### Computed band gap, ionisation energy and electron affinity of films that contain aluminium

The values of band gap, ionisation energy and electron affinity in the table come from r2SCAN calculations in VASP 6.6.1 on 10 films that contain aluminium. The structures come from a prior relaxation with PBEsol.

```
crystal          crystal structure    film  band gap (eV)  ionisation energy (eV)  electron affinity (eV)
Y2AlGaN4(010)                   Cm   5.2 Å          1.529                     3.8                   2.270
ScAlN2(010)                   Pmmn   6.5 Å          1.665                     4.1                   2.447
AlInAsP(11-20)                 R3m   4.1 Å          2.168                     5.8                   3.611
Al5InN6(010)                  C2/m  13.3 Å          0.697                     4.5                   3.840
AlAgSeS(010)                    Cc  12.2 Å          2.140                     6.0                   3.878
Al2GaInSb4(010)                 Cm  11.0 Å          0.746                     4.9                   4.148
Al2AsP(11-20)                  R3m  11.8 Å          1.398                     5.8                   4.388
AlAs(110)              zinc blende  10.0 Å          1.069                     5.6                   4.556
AlP(110)               zinc blende  13.6 Å          1.363                     6.0                   4.639
Al2S3(0001)                   R-3c  10.9 Å          1.763                     7.3                   5.582
```

The table places Al2S3(0001) at the top in ionisation energy, with 7.3 eV, and Y2AlGaN4(010) at the bottom, with 3.8 eV. Where the ionisation energy is higher, the electron affinity is usually larger too. An exception is AlAgSeS(010), whose ionisation energy of 6.0 eV is higher than that of AlAs(110) (5.6 eV), while its electron affinity, 3.878 eV, is smaller than that of AlAs(110), 4.556 eV. The 3 crystals that contain nitrogen have a mean ionisation energy of 4.1 eV, the others one of 5.9 eV.